### Calculated maximum atomic spin moments of crystals that contain manganese

Calculated maximum atomic spin moments for 9 crystals that contain manganese are given in the table. The calculations used PBEsol as implemented in FLEUR MaX-R8.1. Structural relaxation was carried out separately, with PBE, prior to these calculations. The mean atomic mass is not a result of the calculations. It follows directly from the formula.

```
crystal             mean atomic mass (u)  max. spin moment of an atom (μB)
MnFe6Co (I4/mmm)                      56                               2.3
MnNiP (P-62m)                         48                               2.4
MnFe2Co9 (P4/mmm)                     58                               2.6
TiMnCo2 (Heusler)                     55                               3.1
MnCoNi6 (P4/mmm)                      58                               3.3
MnCo2Sb (Heusler)                     74                               3.4
Mn2HgIr4Ge (R-3m)                    144                               3.4
MnInNi2 (P4_2/mmc)                    72                               3.6
BaMnSb2 (I4/mmm)                     109                               3.9
```

The largest maximum atomic spin moment in the table belongs to BaMnSb2 (3.9 μB), and the smallest to MnFe6Co (2.3 μB). As a rule, though not without exceptions, a larger maximum atomic spin moment goes together with a higher mean atomic mass in this table. This does not hold for MnInNi2 and Mn2HgIr4Ge. Although the maximum atomic spin moment of MnInNi2 is larger (3.6 μB compared with 3.4 μB), its mean atomic mass is lower (72 u compared with 144 u).